**The work function, density of states near the Fermi level, mean nearest-neighbour distance and surface energy of films that contain aluminium**

The table lists the work function, density of states near the Fermi level, mean nearest-neighbour distance and surface energy of 10 films that contain aluminium, all calculated with PBE in CP2K 2026.2.

```
crystal         crystal structure    film  work function (eV)  DOS within 0.2 eV of the Fermi level (states/eV per atom)  mean nearest-neighbour distance (Å)  surface energy (J/m²)
AlCo2Si2(0001)              P-3m1  18.5 Å                 5.0                                                       0.29                                2.309                  1.619
AlNiPtAs(100)              Pmn2_1   7.4 Å                 4.8                                                       0.51                                2.393                  1.206
Al4CoRu(11-20)               R-3m   6.1 Å                 4.3                                                       0.52                                2.433                  1.467
TiAlCoRh(110)                P4mm   4.2 Å                 4.5                                                       0.78                                2.448                  1.792
Al4Ni(110)                   I4/m   8.6 Å                 4.3                                                       0.45                                2.474                  0.692
Al4CuPt(101)               P4/mmm  13.4 Å                 4.2                                                       0.41                                2.511                  1.200
AlNiPdBi(110)              Pmn2_1  10.5 Å                 4.3                                                       0.46                                2.542                  0.829
TiAl3CuPt(010)               Amm2   7.4 Å                 4.0                                                       0.64                                2.610                  1.759
Al2Ni(001)                   Immm   4.0 Å                 4.0                                                       0.77                                2.613                  1.546
LuAlNiRe(110)               F-43m   6.7 Å                 3.8                                                       1.01                                2.631                  1.494
```

At the top of the range in mean nearest-neighbour distance stands LuAlNiRe(110) with 2.631 Å. At the bottom stands AlCo2Si2(0001) with 2.309 Å. A larger work function usually goes with a smaller mean nearest-neighbour distance, although the trend is not strict. TiAlCoRh(110) and Al4CoRu(11-20) run against this trend: TiAlCoRh(110) has the larger work function (4.5 eV against 4.3 eV), yet its mean nearest-neighbour distance is larger, 2.448 Å against 2.433 Å.